This table collects the calculated density of states near the Fermi level and work function of 18 films that contain lanthanum. All values come from PBE calculations carried out in VASP.

\begin{tabular}{lrrrr}
\hline
crystal & crystal structure & film & DOS within 0.2 eV of the Fermi level (states/eV per atom) & work function (eV) \\
\hline
LaSm2(0001) & – & 9 Å, Sm at the surface & 5.5 & 2.865 \\
CaLa5(010) & C2/m & 3.8 Å & 2.2 & 2.881 \\
La3Sn(111) & Cu3Au type & 11.7 Å & 1.4 & 3.051 \\
La2Sb(100) & I4/mmm & 9.3 Å & 1.4 & 2.820 \\
La9Al2In(111) & – & 9 Å, Al at the surface & 1.4 & 2.990 \\
La2Sn(10-10) & P6\_3/mmc & 19.7 Å & 1.2 & 3.192 \\
SrLaBi(100) & I4/mmm & 7.3 Å & 1.2 & 2.844 \\
La2GaCo2Si(100) & – & 8 Å, Ga at the surface & 0.9 & 3.195 \\
LaAlNiSb(100) & Pmn2\_1 & 4.2 Å & 0.9 & 4.504 \\
LaAu2Sn(110) & Heusler & 5.1 Å & 0.8 & 3.627 \\
LaRu2P2(101) & I4/mmm & 11.4 Å & 0.7 & 4.587 \\
LaMgAlAu(110) & F-43m & 10.2 Å & 0.7 & 3.433 \\
La2NiS4(100) & I4/mmm & 4.7 Å & 0.7 & 5.208 \\
LaNi2SiSn(100) & I4mm & 8.5 Å & 0.7 & 3.846 \\
LaAl3Cu(100) & I4mm & 6.5 Å & 0.6 & 3.778 \\
LaAl3Ag(100) & I4mm & 6.6 Å & 0.6 & 3.694 \\
LaPd3(111) & Cu3Au type & 9.8 Å & 0.3 & 3.541 \\
LaB6(110) & Pm-3m & 8.8 Å & 0.3 & 4.919 \\
\hline
\end{tabular}

Where the work function is larger, the density of states near the Fermi level is generally lower. Compare LaAlNiSb(100) with LaPd3(111): the work function is 4.504 eV for LaAlNiSb(100) and 3.541 eV for LaPd3(111), so larger for LaAlNiSb(100), whereas the density of states near the Fermi level of LaAlNiSb(100), 0.9 states/eV per atom, is higher than that of LaPd3(111), 0.3 states/eV per atom. The work function ranges from 2.820 eV for La2Sb(100) to 5.208 eV for La2NiS4(100).